Unnamed-code calculations with PBEsol give the effective electron mass and mean nearest-neighbour distance of the 19 crystals of space group C2/m that contain oxygen listed here.

| crystal | electron mass (mₑ) | mean nearest-neighbour distance (Å) |
|---|---|---|
| Mg4NiO5 | 2.541 | 2.08 |
| Sc2O3 | 2.452 | 2.02 |
| LiAu7O4 | 2.021 | 1.97 |
| Ti3Pb2O8 | 1.279 | 2.00 |
| Lu2C2O7 | 0.920 | 1.52 |
| AlGa2Cu3O6 | 0.533 | 1.87 |
| Li2GaBO4 | 0.520 | 1.62 |
| Li3Al2GaO6 | 0.514 | 1.97 |
| HfGeO4 | 0.483 | 1.84 |
| Li2ScGaO4 | 0.472 | 2.04 |
| GeSnO4 | 0.417 | 1.79 |
| Ca5Zn2O7 | 0.401 | 2.18 |
| Mg5Sn2O7 | 0.390 | 2.05 |
| Sr4GeSnO8 | 0.373 | 2.08 |
| LuAl2GaO6 | 0.372 | 1.85 |
| Na2HfZnO4 | 0.364 | 2.17 |
| Al2Ga2GeO8 | 0.320 | 1.81 |
| AlGaO3 | 0.311 | 1.81 |
| Mg2ZnCdO4 | 0.210 | 2.15 |

Here the effective electron mass does not follow the mean nearest-neighbour distance in any evident way. The mean nearest-neighbour distance barely separates Sc2O3 (2.02 Å) from Li2ScGaO4 (2.04 Å), whereas the effective electron mass does: 2.452 mₑ against 0.472 mₑ.